# Transverse speed of sound and elastic constant C44 of crystals that contain nickel

This table covers 11 crystals that contain nickel. For each crystal it gives the transverse speed of sound and elastic constant C44. The values come from calculations with PET-OMat-S in UPET 0.3.1.

| crystal | transverse speed of sound (km/s) | C44 (GPa) |
|---|---|---|
| NiIrSi (P-62m) | 2.5 | 109.58 |
| MnNi2Pt (R-3m) | 2.4 | 60.28 |
| In3Co2Ni (P-3m1) | 2.1 | 34.41 |
| Li2InNi (F-43m) | 2.2 | 41.50 |
| Al2CoNi5 (I4/mmm) | 3.2 | 119.50 |
| NiIr (P4/mmm) | 2.8 | 174.53 |
| CdNi4Ge (P-6m2) | 1.7 | 11.25 |
| Ti4Co3Ni (Im-3m) | 2.4 | 57.19 |
| Ni3Pd (Cu3Au type) | 2.9 | 108.49 |
| Ni3AgN (Pm-3m) | 2.7 | 54.91 |
| Mn2FeNi (P4mm) | 3.0 | 126.89 |

Crystals with a higher transverse speed of sound mostly have a higher elastic constant C44 as well. The tendency does not hold for Al2CoNi5 and NiIr. The transverse speed of sound of Al2CoNi5 is 3.2 km/s, that of NiIr is 2.8 km/s. The elastic constant C44 of Al2CoNi5 is 119.50 GPa, that of NiIr is 174.53 GPa, so it is lower for Al2CoNi5. Al2CoNi5 has the highest transverse speed of sound, with 3.2 km/s. CdNi4Ge has the lowest, with 1.7 km/s.